## Summary of volume per atom and density across crystals with the hcp structure

I've put the volume per atom and density of 8 crystals with the hcp structure into the table below. The figures come from RPBE calculations run in VASP.

| crystal | volume per atom (Å³) | density (g/cm³) |
|---|---|---|
| Rb | 101.41 | 1.4 |
| Re | 15.09 | 20.5 |
| Pd | 15.81 | 11.2 |
| Ca | 44.72 | 1.5 |
| Os | 14.42 | 21.9 |
| Si | 14.48 | 3.2 |
| Ir | 14.76 | 21.6 |
| Ti | 17.86 | 4.5 |

In most cases a larger volume per atom goes with a lower density, although there are exceptions. Re has a larger volume per atom than Si (15.09 Å³ against 14.48 Å³), but its density, 20.5 g/cm³, is higher than that of Si, 3.2 g/cm³. Re takes up more room per atom than Si and yet is denser. That is entirely down to its heavier atoms, with a mean atomic mass of 186 u against 28 u. The volume per atom is largest for Rb, at 101.41 Å³, and smallest for Os, at 14.42 Å³. The volume per atom hardly differs between Si (14.48 Å³) and Ir (14.76 Å³), whereas the density does: 3.2 g/cm³ for Si, 21.6 g/cm³ for Ir.